This table holds calculated minimum direct gap, mean nearest-neighbour distance and density for 11 crystals that contain potassium. The method was PBEsol, and the program was SIESTA.

```
crystal              minimum direct gap (eV)  mean nearest-neighbour distance (Å)  density (g/cm³)
KLaO2 (R-3m)                           3.725                                 2.54             4.81
K2PdBr4 (P4/mmm)                       1.129                                 2.71             3.67
K2ZrSb2S6 (P-3)                        1.360                                 2.72             3.44
K2CuSbCl6 (Fm-3m)                      1.816                                 2.71             2.96
K2SiF6 (Fm-3m)                         7.604                                 1.96             2.91
KNaSe (Pnma)                           2.080                                 3.05             2.82
K2Te (antifluorite)                    2.384                                 3.48             2.63
K2Se (antifluorite)                    2.427                                 3.28             2.40
K3As (P6_3/mmc)                        0.255                                 3.34             2.19
KNaS (Pnma)                            2.548                                 2.93             2.10
K2S (antifluorite)                     2.662                                 3.18             1.85
```

The mean nearest-neighbour distance is largest for K2Te and smallest for K2SiF6. The two values are 3.48 Å and 1.96 Å. A higher density usually goes with a smaller mean nearest-neighbour distance in this table.

K2Te goes against this. Its density is higher than that of KNaS (2.63 g/cm³ against 2.10 g/cm³). Yet its mean nearest-neighbour distance is larger (3.48 Å against 2.93 Å). Only one element is swapped, moving down its group. The mean nearest-neighbour distance goes up step by step: K2S 3.18 Å, K2Se 3.28 Å, K2Te 3.48 Å.